Density of states near the Fermi level and surface energy in a set of films with (110) faces

For 13 films with (110) faces we calculated the density of states near the Fermi level and surface energy with PBEsol, using VASP 6.6.1, and the results are collected in the following table.

| crystal | crystal structure | film | DOS within 0.2 eV of the Fermi level (states/eV per atom) | surface energy (J/m²) |
|---|---|---|---|---|
| LiRh2As(110) | Heusler | 6.2 Å | 0.43 | 1.237 |
| Hf(110) | fcc | 18.7 Å | 1.40 | 1.925 |
| AlCu(110) | P4/mmm | 18.0 Å | 0.34 | 1.212 |
| Al3CoNi2(110) | P4/mmm | 4.0 Å | 0.86 | 2.104 |
| TiAlCo2(110) | P4/mmm | 4.1 Å | 0.87 | 2.103 |
| MnFeNiPd(110) | Pmm2 | 4.3 Å | 0.94 | 1.913 |
| Al2CuRu(110) | Cmme | 8.6 Å | 0.51 | 1.862 |
| AlCoNiRu(110) | F-43m | 8.1 Å | 1.30 | 2.305 |
| MgAgSb(110) | half-Heusler | 6.9 Å | 0.23 | 0.758 |
| CoRu(110) | P4/mmm | 10.8 Å | 1.61 | 3.201 |
| YZnPt(110) | I4mm | 9.9 Å | 0.45 | 0.967 |
| W(110) | bcc | 6.7 Å | 0.90 | 3.667 |
| Pt2SiGe(110) | P4mm | 7.3 Å | 0.27 | 0.855 |

On the whole, the surface energy goes up with the density of states near the Fermi level: where the density of states near the Fermi level is higher, the surface energy tends to be higher too. The tendency does not hold everywhere. Compare Hf(110) and W(110): the density of states near the Fermi level is 1.40 states/eV per atom for Hf(110) and 0.90 states/eV per atom for W(110), while the surface energy is 1.925 J/m² for Hf(110) and 3.667 J/m² for W(110), so the surface energy of Hf(110) is lower. MnFeNiPd(110) and Al3CoNi2(110) are another exception: MnFeNiPd(110) has the higher density of states near the Fermi level (0.94 states/eV per atom against 0.86 states/eV per atom), yet its surface energy is lower, at 1.913 J/m² compared with 2.104 J/m². Among the crystals that contain cobalt, 4 in all, the mean density of states near the Fermi level is 1.16 states/eV per atom, while the remaining crystals average 0.61 states/eV per atom.